We ran SCAN calculations in VASP for 9 crystals of space group I-42d, and the table gives their mean nearest-neighbour distance and band gap. Mean atomic masses are listed for reference. They follow from the formula alone.

| crystal | mean nearest-neighbour distance (Å) | band gap (eV) | mean atomic mass (u) |
|---|---|---|---|
| GaAgTe2 | 2.67 | 0.469 | 108.2 |
| TlCuSe2 | 2.48 | 0.000 | 106.5 |
| MgHgSe2 | 2.59 | 1.115 | 95.7 |
| NaGaTe2 | 2.74 | 1.789 | 87.0 |
| CdGeAs2 | 2.50 | 0.000 | 83.7 |
| CdGeP2 | 2.39 | 1.145 | 61.7 |
| MgSiAs2 | 2.42 | 1.488 | 50.6 |
| MgSiP2 | 2.32 | 1.624 | 28.6 |
| MgSiN2 | 1.83 | 4.027 | 20.1 |

There is a tendency for the mean atomic mass to be higher in crystals whose mean nearest-neighbour distance is larger. Compare NaGaTe2 with TlCuSe2. With 2.74 Å, NaGaTe2 has a larger mean nearest-neighbour distance than TlCuSe2 (2.48 Å), and still its mean atomic mass of 87.0 u is lower than that of TlCuSe2, which is 106.5 u. Replacing one element by its heavier group neighbours, as in MgSiN2 1.83 Å, MgSiP2 2.32 Å, MgSiAs2 2.42 Å, increases the mean nearest-neighbour distance each time.